### Calculated maximum gap near the Fermi level, maximum atomic spin moment and defect formation energy for point defects in crystals that contain sulfur

Below are the maximum gap near the Fermi level, maximum atomic spin moment and defect formation energy for 7 point defects in crystals that contain sulfur. All values were calculated with PBE using VASP.

```
crystal  crystal structure                                      defect  max. gap near the Fermi level (eV)  max. spin moment of an atom (μB)  defect formation energy (eV)
MnS                 Cmc2_1           Mn interstitial, cell of 33 atoms                                0.42                             4.044                         2.923
LiCrSeS                R3m                 S vacancy, cell of 27 atoms                                0.46                             3.292                         3.017
KCrS2                 R-3m            S interstitial, cell of 29 atoms                                1.21                             2.957                         1.708
VS2O8                   R3   O vacancy (site 3 of 8), cell of 32 atoms                                1.18                             1.001                         2.117
SrS              rock salt            H interstitial, cell of 33 atoms                                1.28                             0.210                         1.938
NaS2                 I-42d  Na vacancy (6-fold site), cell of 23 atoms                                1.81                             0.092                         2.652
Zn4SeS3               P3m1  Zn vacancy (site 2 of 4), cell of 31 atoms                                1.73                             0.024                         3.601
```

In most cases, a crystal with a larger maximum atomic spin moment has a smaller maximum gap near the Fermi level. The S interstitial in KCrS2 goes against this tendency. Its maximum atomic spin moment is larger than that of the O vacancy in VS2O8 (2.957 μB against 1.001 μB), yet its maximum gap near the Fermi level, 1.21 eV, is larger than the 1.18 eV of the O vacancy in VS2O8. Of all the crystals listed, the Mn interstitial in MnS has the largest maximum atomic spin moment (4.044 μB) and the Zn vacancy in Zn4SeS3 the smallest (0.024 μB).

For the defect energies, atoms are taken from or given to the pure elements, and the defects carry no charge.